# Electron affinity, band gap and surface energy across films that contain lithium

This page lists the electron affinity, band gap and surface energy of 14 films that contain lithium. I calculated all values with PBE in VASP 6.6.1.

| crystal | crystal structure | film | electron affinity (eV) | band gap (eV) | surface energy (J/m²) |
|---|---|---|---|---|---|
| Li3As(110) | Fm-3m | 6.5 Å | 3.4 | 0.721 | 0.700 |
| Li3P(11-20) | P6_3/mmc | 6.3 Å | 3.1 | 0.993 | 0.777 |
| LiGaAsI(11-20) | R3m | 10.4 Å | 4.0 | 1.039 | 0.324 |
| LiBeAs(100) | P4/nmm | 9.4 Å | 3.2 | 1.059 | 0.590 |
| LiGaSe2(11-20) | R3m | 8.1 Å | 4.4 | 1.346 | 0.198 |
| LiLaTiO4(100) | P4/nmm | 5.6 Å | 2.7 | 1.869 | 0.896 |
| Na3LiI4(10-10) | R-3m | 3.9 Å | 2.6 | 2.923 | 0.165 |
| Li2O(111) | antifluorite | 13.4 Å | 1.0 | 2.957 | 0.530 |
| LiC(100) | Immm | 10.9 Å | 2.8 | 3.229 | 0.475 |
| Li2CN2(100) | I4/mmm | 5.6 Å | 1.5 | 3.342 | 0.358 |
| LiSi2N3(110) | Cmc2_1 | 13.8 Å | 1.8 | 3.700 | 1.631 |
| LiTaO3(11-20) | R-3 | 5.3 Å | 3.0 | 3.965 | 0.538 |
| LiBO2(110) | I-42d | 8.9 Å | 1.0 | 5.497 | 0.719 |
| LiCl(10-10) | wurtzite | 13.6 Å | 1.7 | 5.762 | 0.199 |

Of the entries, 3 contain arsenic. Their mean electron affinity is 3.5 eV, while the other crystals come to 2.3 eV. Crystals with a larger electron affinity mostly have a smaller band gap, though not in every case. One exception is LiTaO3(11-20): its electron affinity is larger than that of Li2O(111) (3.0 eV against 1.0 eV), yet its band gap is larger (3.965 eV against 2.957 eV).